**Density and volume per atom of crystals of space group P4mm**

For 12 crystals of space group P4mm, the density and volume per atom were obtained from LDA calculations carried out with VASP 6.6.1, and the results are collected in the following table.

| crystal | density (g/cm³) | volume per atom (Å³) |
|---|---|---|
| CoNiCu2 | 9.70 | 10.47 |
| Cr2Cu6BrClO8 | 5.73 | 11.74 |
| BaSrTi2O6 | 5.81 | 11.91 |
| TiSnPb2O6 | 8.79 | 12.79 |
| HfTiPb2O6 | 9.47 | 12.92 |
| TiFeIrRe | 15.09 | 13.26 |
| WMoSi2Ge2 | 9.58 | 13.91 |
| Ti2CuPt | 10.32 | 14.26 |
| NaNbBi2O6 | 7.25 | 14.43 |
| Mn2Al2SiPb | 7.18 | 15.38 |
| Mn2Al2GePb | 7.82 | 15.71 |
| Th2AsIO2 | 9.51 | 20.30 |

The volume per atom and the density show no evident connection across these crystals. Density is the mean atomic mass divided by the volume per atom. With the mass in u and the volume in Å³, the quotient multiplied by 1.6605 gives the density in g/cm³. Calculations with LDA usually yield slightly smaller volumes than measurement, and correspondingly slightly higher densities. Such calculations leave open whether every crystal listed can be made. Some exist only on paper.